The table below lists mean nearest-neighbour distance and Debye temperature for 15 crystals of three elements. All values are calculated, using PET-MAD-S 1.6 in UPET 0.3.1.

| crystal | structure | mean nearest-neighbour distance (Å) | elastic Debye temperature (K) |
|---|---|---|---|
| GaAg2Sn | P-6m2 | 2.8414 | 117.2 |
| LiIn2Ru | Heusler | 2.8000 | 280.4 |
| Si4GeC5 | P3m1 | 1.8946 | 996.0 |
| ScBP2 | C2/m | 2.0801 | 607.4 |
| Al3B5As8 | Cm | 2.0684 | 461.4 |
| InAuPd2 | P-3m1 | 2.7571 | 214.2 |
| HfNb2N3 | C2/m | 2.2122 | 507.4 |
| MgZnSe2 | P-4m2 | 2.4932 | 266.4 |
| Cs3HBr2 | P-6m2 | 3.4863 | 102.6 |
| BeCd4Te5 | R3m | 2.7154 | 164.6 |
| Pd3PtGe4 | Pm | 2.4933 | 292.3 |
| MgCu2Se2 | P-4m2 | 2.5184 | 276.6 |
| Cs4SnS4 | P-43m | 2.9073 | 151.5 |
| In5AgAu4 | Pm | 2.7794 | 123.1 |
| TaV3B4 | Cm | 2.0358 | 792.3 |

- If you sort by Debye temperature, the mean nearest-neighbour distance mostly drops as you go. A higher Debye temperature tends to mean a smaller mean nearest-neighbour distance.
- It doesn't hold for every pair. LiIn2Ru has a Debye temperature of 280.4 K and BeCd4Te5 one of 164.6 K. Still, the mean nearest-neighbour distance of LiIn2Ru (2.8000 Å) is larger than that of BeCd4Te5 (2.7154 Å).
- The mean nearest-neighbour distance ranges from 1.8946 Å for Si4GeC5 to 3.4863 Å for Cs3HBr2.